The table below lists the volume per atom and formation energy of 8 crystals that contain tungsten. All values were calculated with r2SCAN in GPAW.

| crystal | volume per atom (Å³) | formation energy (eV/atom) |
|---|---|---|
| WP (zinc blende) | 19.559 | 0.535 |
| W2MoSi5Ge (Cm) | 13.727 | -0.278 |
| W3Si4Ge2 (C2/m) | 14.008 | -0.146 |
| TiV2W3N6 (Imm2) | 9.530 | -0.969 |
| RuWN (P4/nmm) | 11.524 | -0.071 |
| Cr5W2N7 (P-6m2) | 8.716 | -0.353 |
| AgW (Cmmm) | 16.500 | 0.717 |
| TiWN (Cm) | 12.047 | -0.934 |

- The volume per atom and the formation energy tend to go together here. Where the volume per atom is larger, the formation energy is mostly higher as well.
- Compare W2MoSi5Ge with RuWN: the volume per atom of W2MoSi5Ge is larger (13.727 Å³ against 11.524 Å³), while its formation energy is lower (-0.278 eV/atom against -0.071 eV/atom). This runs against the tendency.
- For the 4 crystals that contain nitrogen, the mean volume per atom comes to 10.454 Å³. The remaining crystals give a mean of 15.948 Å³.
- Among these crystals the volume per atom is largest for WP and smallest for Cr5W2N7, with values of 19.559 Å³ and 8.716 Å³.